The following values are calculated, not measured: ionisation energy, electron affinity and minimum direct gap for 9 films with (10-10) faces, obtained with PBE+D3 in SIESTA. Before these calculations, the structures were relaxed with a different method, PBEsol.

| crystal | crystal structure | film | ionisation energy (eV) | electron affinity (eV) | minimum direct gap (eV) |
|---|---|---|---|---|---|
| Ga4InN5(10-10) | – | 14 Å, In at the surface | 4.6 | 3.94 | 0.6 |
| CdTe(10-10) | P3_121 | 17.0 Å | 4.7 | 3.86 | 0.8 |
| SiC(10-10) | wurtzite | 10.7 Å, H-capped | 5.0 | 2.23 | 3.0 |
| GaP(10-10) | wurtzite | 13.3 Å | 5.0 | 3.70 | 1.5 |
| AlGa4N5(10-10) | – | 14 Å, Al at the surface | 5.4 | 3.55 | 1.9 |
| AlN(10-10) | wurtzite | 8.1 Å | 5.6 | 2.95 | 2.7 |
| GaN(10-10) | – | 14 Å, Ga at the surface | 5.6 | 3.85 | 1.8 |
| Ga4BN5(10-10) | – | 14 Å, B at the surface | 5.9 | 3.92 | 2.0 |
| AlInO3(10-10) | P6_3/mmc | 5.6 Å | 6.0 | 4.44 | 1.6 |

Ga4InN5(10-10) shows the smallest minimum direct gap (0.6 eV), and SiC(10-10) the largest (3.0 eV). On the whole, the minimum direct gap runs against the electron affinity: where the electron affinity is larger, the minimum direct gap is usually smaller. An exception is Ga4BN5(10-10): its electron affinity (3.92 eV) is larger than that of GaP(10-10) (3.70 eV), yet its minimum direct gap (2.0 eV) is larger than that of GaP(10-10) (1.5 eV). For CdTe(10-10) the electron affinity is 3.86 eV, and for GaN(10-10) it is 3.85 eV, so the two are close. Their minimum direct gaps, however, are 0.8 eV and 1.8 eV.